### Crystals that contain nickel: density of states near the Fermi level and volume per atom

For 11 crystals that contain nickel I give here the density of states near the Fermi level and volume per atom. The values come from my own calculations with PBE+D3(BJ), run in VASP 6.6.1. The mean atomic mass in the table is not a result of the calculations. It follows directly from the formula.

```
crystal              DOS within 0.2 eV of the Fermi level (states/eV per atom)  volume per atom (Å³)  mean atomic mass (u)
FeNiO4 (R-3m)                                                            0.475                 10.31                  29.8
NiSnH3 (Cmcm)                                                            0.138                 11.17                  36.1
NiBBiN (P4/nmm)                                                          0.228                 12.97                  73.1
Ni2Pt3Si3Ge2 (Cmmm)                                                      0.407                 14.54                  93.2
NiTeSe (P3m1)                                                            0.484                 19.39                  88.4
Ni2PBr2Cl (Pmm2)                                                         0.366                 20.17                  57.3
NiPtTe2 (R3m)                                                            0.521                 20.69                 127.2
NiOsCl6 (C2)                                                             0.515                 22.08                  57.7
NiTe2 (P6_3/mmc)                                                         0.511                 22.50                 104.6
NiPdTe4 (P2/m)                                                           0.486                 22.82                 112.6
In2NiBi2 (I4mm)                                                          0.548                 24.08                 141.3
```

On the whole, the density of states near the Fermi level is higher where the volume per atom is larger. The density of states near the Fermi level of NiPdTe4 is lower than that of NiPtTe2 (0.486 states/eV per atom against 0.521 states/eV per atom), even though NiPdTe4 has the larger volume per atom (22.82 Å³ against 20.69 Å³). Another case that does not fit is NiBBiN compared with FeNiO4. With 12.97 Å³ against 10.31 Å³, NiBBiN has the larger volume per atom, and still its density of states near the Fermi level of 0.228 states/eV per atom is lower than the 0.475 states/eV per atom I obtain for FeNiO4. I find the highest density of states near the Fermi level for In2NiBi2 and the lowest for NiSnH3, at 0.548 states/eV per atom and 0.138 states/eV per atom respectively. I compared the 4 crystals that contain tellurium with the remainder. Their mean density of states near the Fermi level is 0.500 states/eV per atom, that of the others 0.382 states/eV per atom.